Computed distance to the site's neighbours and change in volume per atom across point defects in crystals that contain tin

For 15 point defects in crystals that contain tin we calculated the distance to the site's neighbours and change in volume per atom with PBE in CP2K 2026.2, and the results are in the table below.

```
crystal     crystal structure                      defect  mean distance to neighbours (Å)  change in volume (%)
SnPb2Se3                P-3m1  Te-doped, cell of 24 atoms                             3.21                   1.2
PtSn                NiAs type                    12.5% Ag                             2.85                   1.3
Si3GeSn4                   Pm                    12.5% Sb                             2.76                   1.0
Cd2Ni3Sn2                C2/m                      25% In                             2.72                  -0.3
SiSn                     P3m1                    16.7% Al                             2.71                   1.7
Si3Ge4Sn                P-43m  Sb-doped, cell of 32 atoms                             2.71                   2.7
GeSn                 wurtzite   P-doped, cell of 48 atoms                             2.68                   0.0
SiGeSn2                  Pmm2                    6.25% As                             2.66                  -0.7
SiGe5Sn2                 P3m1                       5% Ga                             2.56                  -0.2
SiGe2Sn                  Pmm2                    16.7% As                             2.55                   1.7
Si5GeSn4                  R3m                       20% P                             2.52                   0.4
Cd4SiSnO8               F-43m                      25% In                             2.30                   1.4
Si2GeSnC2                P3m1                      25% As                             2.08                  -1.5
Si2GeSn3N8                 Pm                     6.25% C                             2.04                   1.0
SnGeSiC                  P3m1                       25% B                             1.98                   1.1
```

The distance to the site's neighbours and the change in volume per atom show no obvious trend against each other in this set.